This table covers 15 crystals of space group Cmmm. Listed are formation energy and net spin moment per atom, calculated at the PBE+U level with VASP 6.6.1.

\begin{tabular}{lrr}
\hline
crystal & formation energy (eV/atom) & net moment per atom (μB) \\
\hline
CsCo2F7 & -2.36 & 0.0 \\
Sr4CoMoO8 & -2.68 & 0.0 \\
Ba2NiCu2O5 & -1.73 & 0.0 \\
Sr4CrIrO8 & -2.61 & 0.1 \\
La4MnFeO8 & -3.13 & 0.1 \\
SrV2AgO6 & -2.25 & 0.1 \\
Sr4VOsO8 & -2.72 & 0.1 \\
K4ZnCo3F12 & -2.69 & 0.1 \\
Na4MgCo3F12 & -2.77 & 0.1 \\
Ba4HfCr3O12 & -2.84 & 0.3 \\
LiMn2Cu3F12 & -2.37 & 0.3 \\
SrEuZr2O6 & -3.70 & 0.7 \\
Rb4MnFe3F12 & -2.85 & 0.8 \\
Gd4Ni13C4 & -0.30 & 1.3 \\
Gd4CoAgO8 & -2.68 & 2.1 \\
\hline
\end{tabular}

Of all entries, Gd4Ni13C4 shows the highest formation energy and SrEuZr2O6 the lowest: -0.30 eV/atom against -3.70 eV/atom. No clear link between net spin moment per atom and formation energy appears in these data.